We calculated the maximum atomic spin moment, gap between filled and empty levels and defect formation energy of 12 hydrogen interstitials with PBE, using CP2K, and list them in the following table.

```json
[
  {"crystal": "YSc2Al2N5", "crystal structure": "C2/m", "defect": "H interstitial, cell of 31 atoms", "max. spin moment of an atom (μB)": 0.22, "gap between filled and empty levels (eV)": 0.000, "defect formation energy (eV)": 2.322},
  {"crystal": "CrInH2O4", "crystal structure": "Pm", "defect": "H interstitial, cell of 33 atoms", "max. spin moment of an atom (μB)": 3.42, "gap between filled and empty levels (eV)": 0.000, "defect formation energy (eV)": 1.581},
  {"crystal": "CrF3", "crystal structure": "R-3c", "defect": "H interstitial, cell of 33 atoms", "max. spin moment of an atom (μB)": 3.22, "gap between filled and empty levels (eV)": 0.000, "defect formation energy (eV)": 1.179},
  {"crystal": "WO3", "crystal structure": "ReO3 type", "defect": "H interstitial, cell of 33 atoms", "max. spin moment of an atom (μB)": 0.95, "gap between filled and empty levels (eV)": 0.045, "defect formation energy (eV)": 2.443},
  {"crystal": "LiPdClO6", "crystal structure": "P312", "defect": "H interstitial, cell of 28 atoms", "max. spin moment of an atom (μB)": 0.20, "gap between filled and empty levels (eV)": 0.138, "defect formation energy (eV)": -1.367},
  {"crystal": "Al5GaN6", "crystal structure": "R3", "defect": "H interstitial, cell of 49 atoms", "max. spin moment of an atom (μB)": 0.58, "gap between filled and empty levels (eV)": 0.320, "defect formation energy (eV)": 3.240},
  {"crystal": "VBi2AsO8", "crystal structure": "I-4", "defect": "H interstitial, cell of 25 atoms", "max. spin moment of an atom (μB)": 1.05, "gap between filled and empty levels (eV)": 0.425, "defect formation energy (eV)": 0.521},
  {"crystal": "TaNbO5", "crystal structure": "Pmm2", "defect": "H interstitial, cell of 29 atoms", "max. spin moment of an atom (μB)": 0.68, "gap between filled and empty levels (eV)": 0.450, "defect formation energy (eV)": 2.801},
  {"crystal": "CaWO4", "crystal structure": "I4_1/a", "defect": "H interstitial, cell of 25 atoms", "max. spin moment of an atom (μB)": 0.88, "gap between filled and empty levels (eV)": 0.480, "defect formation energy (eV)": 1.981},
  {"crystal": "VF2", "crystal structure": "P4_2/mnm", "defect": "H interstitial, cell of 25 atoms", "max. spin moment of an atom (μB)": 3.06, "gap between filled and empty levels (eV)": 0.589, "defect formation energy (eV)": 1.194},
  {"crystal": "LiBr", "crystal structure": "I4/mmm", "defect": "H interstitial, +2% biaxial strain in the (001) plane, cell of 33 atoms", "max. spin moment of an atom (μB)": 0.73, "gap between filled and empty levels (eV)": 1.562, "defect formation energy (eV)": 2.542},
  {"crystal": "CsBr", "crystal structure": "I4/mmm", "defect": "H interstitial, −1.5% biaxial strain in the (001) plane, cell of 33 atoms", "max. spin moment of an atom (μB)": 0.87, "gap between filled and empty levels (eV)": 2.383, "defect formation energy (eV)": 2.259}
]
```

Knowing the defect formation energy of a crystal here says little about its gap between filled and empty levels. Only neutral defects are considered, and the pure elements serve as the reservoir for exchanged atoms.